We report calculated band gap and net spin moment per atom for 6 crystals that contain manganese. Calculations used SCAN in GPAW 26.7.0. Input structures were relaxed with r2SCAN in a separate step. The mean atomic masses listed are formula-based values, not calculation results.

| crystal | structure | mean atomic mass (u) | band gap (eV) | net moment per atom (μB) |
|---|---|---|---|---|
| MnSe | zinc blende | 67 | 0.6 | 2.5 |
| MnBeSe2 | P-4m2 | 55 | 1.1 | 1.2 |
| MnIn2 | P4/mmm | 95 | 0.0 | 1.1 |
| V2Mn2O7 | C2/m | 29 | 0.3 | 0.9 |
| MnGa2 | P4/mmm | 65 | 0.0 | 0.7 |
| MnAl2 | P4/mmm | 36 | 0.0 | 0.6 |

A larger net spin moment per atom is mostly accompanied by a larger band gap. For MnSe and MnBeSe2 the trend does not hold: MnSe has the larger net spin moment per atom (2.5 μB, 1.2 μB for MnBeSe2), and its band gap of 0.6 eV is smaller than the 1.1 eV of MnBeSe2.